Formation energy and maximum atomic spin moment across crystals that contain tellurium

We run PBE calculations in VASP on 10 crystals that contain tellurium and collect their formation energy and maximum atomic spin moment in the table below. We work out the mean atomic mass from the formula, so it isn't a result of the calculations.

| crystal | structure | mean atomic mass (u) | formation energy (eV/atom) | max. spin moment of an atom (μB) |
|---|---|---|---|---|
| DyTlTeSe | R3m | 143.36 | -1.18 | 4.64 |
| Li2VTe2 | P-4m2 | 64.00 | -0.55 | 2.57 |
| Mg3CdCo2Te6 | Pm | 89.07 | -0.37 | 2.12 |
| MnCdTe2 | P-4m2 | 105.64 | -0.31 | 4.13 |
| Mn2ZnCdTe4 | R3m | 99.76 | -0.27 | 4.30 |
| Cr2Te3 | R-3 | 97.36 | -0.21 | 3.17 |
| Cr2NiTe4 | C2/m | 96.16 | -0.17 | 2.91 |
| CrCdTe2 | R3m | 104.90 | -0.13 | 3.68 |
| Mn3HgTe4 | P-3m1 | 109.48 | -0.11 | 3.67 |
| MnGe3Te4 | Cmmm | 97.90 | -0.07 | 4.18 |

When the maximum atomic spin moment goes up, the mean atomic mass mostly goes up with it. Not every pair follows it. Mn2ZnCdTe4 has a maximum atomic spin moment of 4.30 μB and Mn3HgTe4 one of 3.67 μB, but the mean atomic mass of Mn2ZnCdTe4 is 99.76 u, which is lower than the 109.48 u of Mn3HgTe4. The maximum atomic spin moment runs from 2.12 μB for Mg3CdCo2Te6 up to 4.64 μB for DyTlTeSe. A calculation like this does not settle whether all these crystals can be made. Some of them exist only on paper.